The table lists the mean nearest-neighbour distance and density of 16 crystals of space group R-3m, calculated with MACE-MPA-0 in MACE. The mean atomic mass is not a result of the calculations but follows from the formula.

```
crystal     mean nearest-neighbour distance (Å)  mean atomic mass (u)  density (g/cm³)
Li2Mn3NiO8                               1.9528                    26              4.2
Hf3VN4                                   2.2061                    80             12.2
NaNbO2                                   2.2264                    37              5.4
Ta5Al2C3                                 2.3113                    99             12.1
GeSnO2                                   2.4425                    56              6.1
MnCo                                     2.4754                    57              8.8
Li4MgP2                                  2.4991                    16              1.4
AlCu6Ir                                  2.5134                    75              9.9
Al3Ni                                    2.5520                    35              4.0
Ni3Cu3Sn2                                2.5896                    76              9.2
CuW                                      2.7073                   124             14.3
Sn4P3                                    2.7227                    81              5.7
ReW4                                     2.7332                   184             19.4
Cd2TeS                                   2.8667                    96              6.4
RbSmS2                                   2.9741                    75              4.3
Na                                       3.6233                    23              1.0
```

Within this set, the mean atomic mass cannot be inferred from the mean nearest-neighbour distance, as no clear relation between them is seen. A similar mean nearest-neighbour distance does not imply a similar mean atomic mass: Sn4P3 and ReW4, with 2.7227 Å and 2.7332 Å, have a mean atomic mass of 81 u and 184 u, respectively.